Computed maximum atomic spin moment and gap between filled and empty levels of selected oxygen vacancies

This section collects maximum atomic spin moment and gap between filled and empty levels for 12 oxygen vacancies. All values are my own r2SCAN results from the unnamed code. The crystal structures were relaxed beforehand with PBE.

```
crystal	crystal structure	defect	max. spin moment of an atom (μB)	gap between filled and empty levels (eV)
Ba2SrTi3O9	Pmm2	O vacancy (site 1 of 6), cell of 29 atoms	0.2	0.000
ZrTi3O8	C222	O vacancy (site 2 of 3), cell of 35 atoms	0.2	0.000
TiO2	Pnnm	O vacancy, +1.5% biaxial strain in the (100) plane, cell of 47 atoms	0.3	0.000
KBa3Ru2O9	P6_3/mmc	O vacancy (6-fold site), cell of 29 atoms	1.3	0.000
Na2FeO4	Cmcm	O vacancy (4-fold site), cell of 27 atoms	1.5	0.762
NaCo5O3F5	Cm	O vacancy (site 3 of 3), cell of 27 atoms	2.5	0.000
CoCO3	R-3c	O vacancy, cell of 39 atoms	2.6	1.367
FeAgMo2O8	P2	O vacancy (site 1 of 4), cell of 23 atoms	3.5	0.360
MnAlO3	P-1	O vacancy (site 3 of 3), cell of 29 atoms	3.7	0.849
BiFeO3	R3c	O vacancy, cell of 29 atoms	3.8	0.694
MnZnO2	P1	O vacancy (site 3 of 4), cell of 31 atoms	3.9	1.292
MnO	R-3m	O vacancy, +4.5% biaxial strain in the (0001) plane, cell of 31 atoms	4.2	0.977
```

Where the maximum atomic spin moment is larger, the gap between filled and empty levels tends to be larger too. The O vacancy in BiFeO3 and the O vacancy in CoCO3 go against this: the O vacancy in BiFeO3 has the larger maximum atomic spin moment of the two (3.8 μB against 2.6 μB), yet its gap between filled and empty levels is smaller (0.694 eV against 1.367 eV).

Another case I noted: the maximum atomic spin moment of the O vacancy in FeAgMo2O8 is larger than that of the O vacancy in Na2FeO4 (3.5 μB and 1.5 μB), while its gap between filled and empty levels, at 0.360 eV, is smaller than the 0.762 eV I obtained for the O vacancy in Na2FeO4. Averaged over the 3 crystals that contain titanium, the gap between filled and empty levels is 0.000 eV. For the rest it is 0.700 eV.